# Crystals of space group P-4m2 that contain oxygen: volume per atom, longitudinal speed of sound, shear modulus and formation energy

The volume per atom, longitudinal speed of sound, shear modulus and formation energy of 8 crystals of space group P-4m2 that contain oxygen were obtained from SevenNet-l3i5 calculations run in SevenNet, and the results are tabulated here.

```
crystal	volume per atom (Å³)	longitudinal speed of sound (km/s)	shear modulus (GPa)	formation energy (eV/atom)
Ba3Sr3GaBiO2	31.375	3.01	14	-1.39
Na4InBH8Cl2O8	12.170	4.74	16	-1.46
Gd2O3	16.639	4.80	42	-3.27
ZnCdO2	14.596	4.99	26	-1.19
ZnCuO2	12.107	5.23	18	-0.86
CaZn5O6	13.194	5.54	23	-1.63
Zn5CuO6	12.298	5.60	31	-1.24
Hf4Si2GeSnO16	11.810	6.48	74	-2.81
```

The longitudinal speed of sound ranged from 3.01 km/s for Ba3Sr3GaBiO2 to 6.48 km/s for Hf4Si2GeSnO16. In most cases, a higher longitudinal speed of sound went with a higher shear modulus. CaZn5O6 and Gd2O3 went against this. With a longitudinal speed of sound of 5.54 km/s, CaZn5O6 exceeded Gd2O3, at 4.80 km/s, yet the shear modulus of CaZn5O6 was 23 GPa and thus lower than the 42 GPa of Gd2O3. Na4InBH8Cl2O8 and Gd2O3 had nearly the same longitudinal speed of sound, 4.74 km/s and 4.80 km/s, but clearly different shear moduli, 16 GPa and 42 GPa.